This entry records density of states near the Fermi level and Fermi velocity of 7 crystals that contain indium. The values were calculated with LDA, using CP2K. The crystal structures had been relaxed with r2SCAN beforehand. The mean atomic mass needed no calculation beyond the formula.

| crystal | structure | DOS within 0.2 eV of the Fermi level (states/eV per atom) | mean atomic mass (u) | mean Fermi velocity (×10⁵ m/s) |
|---|---|---|---|---|
| In3Cu | Cu3Au type | 0.43 | 102.00 | 13.1 |
| Zr3In | I4/mmm | 0.94 | 97.12 | 3.1 |
| InAs | rock salt | 0.58 | 94.87 | 8.7 |
| InAs | NiAs type | 0.41 | 94.87 | 8.0 |
| InNi | CsCl type | 0.47 | 86.76 | 7.5 |
| InBSbAs | Pmm2 | 0.44 | 80.58 | 6.5 |
| V2In | I4/mmm | 0.73 | 72.23 | 3.4 |

A tendency showed between density of states near the Fermi level and Fermi velocity: as one rose, the other mostly fell. The comparison of InAs (rock salt) with InBSbAs ran the other way. With 0.58 states/eV per atom against 0.44 states/eV per atom, InAs (rock salt) had the higher density of states near the Fermi level, yet its Fermi velocity of 8.7 ×10⁵ m/s was higher than the 6.5 ×10⁵ m/s of InBSbAs. In Fermi velocity, the table spanned 3.1 ×10⁵ m/s (Zr3In) to 13.1 ×10⁵ m/s (In3Cu).